## Table of formation energy and volume per atom for crystals of space group P6_3mc

Below are the formation energy and volume per atom of 12 crystals of space group P6_3mc. These were computed, not measured. We used HSE06 as run in the unnamed plane-wave code. Unlike the other columns, the mean atomic mass was not computed. It was derived from the formula.

```
crystal  formation energy (eV/atom)  volume per atom (Å³)  mean atomic mass (u)
YInCO                         −1.22                  15.5                    58
NbNiGe                        −0.51                  14.3                    75
TaAlMoC                       −0.42                  13.6                    79
TaNiGe                        −0.44                  14.3                   104
TiTaAlC                       −0.80                  13.9                    67
SrNiO3                        −1.73                  12.1                    39
YAlCO                         −1.78                  13.3                    36
YGaCO                         −1.45                  13.6                    47
MoN                           −0.40                   9.8                    55
HfNiGe                        −0.82                  15.5                   103
YScCO                         −1.96                  15.3                    40
ZrTaAlC                       −0.75                  15.5                    78
```

The highest formation energy belonged to MoN. It came to −0.40 eV/atom. The lowest belonged to YScCO, at −1.96 eV/atom. Formation energy and mean atomic mass tended to rise together. A higher formation energy usually came with a higher mean atomic mass. Compare MoN with HfNiGe. The formation energy of MoN was −0.40 eV/atom, that of HfNiGe was −0.82 eV/atom. The mean atomic mass came to 55 u and 103 u. So the mean atomic mass of MoN was lower, against the tendency. We followed one group downward: YAlCO −1.78 eV/atom, YGaCO −1.45 eV/atom, YInCO −1.22 eV/atom. The formation energy grew at each step.